I ran revPBE calculations in VASP for 8 crystals that contain silicon. The table gives their band gaps. The crystal structures had been relaxed beforehand with PBE, a different method from the one used here. The mean atomic mass is simply taken from the composition.

| crystal | structure | band gap (eV) | mean atomic mass (u) |
|---|---|---|---|
| Pt2SiGe | Pmma | 0.000 | 122.72 |
| SiGe2Sn | Cm | 0.000 | 73.01 |
| Si5Ge3 | P3m1 | 0.335 | 44.79 |
| Si6GeC | Pm | 0.000 | 31.64 |
| SiCO4 | P2_1 | 6.577 | 17.35 |
| SiGe3O8 | P3m1 | 2.942 | 31.16 |
| ZrTiSi4 | F222 | 0.000 | 41.91 |
| Si2GeN4 | P2_1/m | 3.532 | 26.40 |

Si6GeC has a mean atomic mass of 31.64 u and SiGe3O8 one of 31.16 u, nearly the same. The band gap is 0.000 eV for Si6GeC but 2.942 eV for SiGe3O8. Crystals with a higher mean atomic mass mostly have a smaller band gap. It is a tendency, not a strict rule. Compare Si5Ge3 with Si6GeC. Si5Ge3 has the higher mean atomic mass of the two, 44.79 u against 31.64 u. Its band gap is still larger, 0.335 eV against 0.000 eV.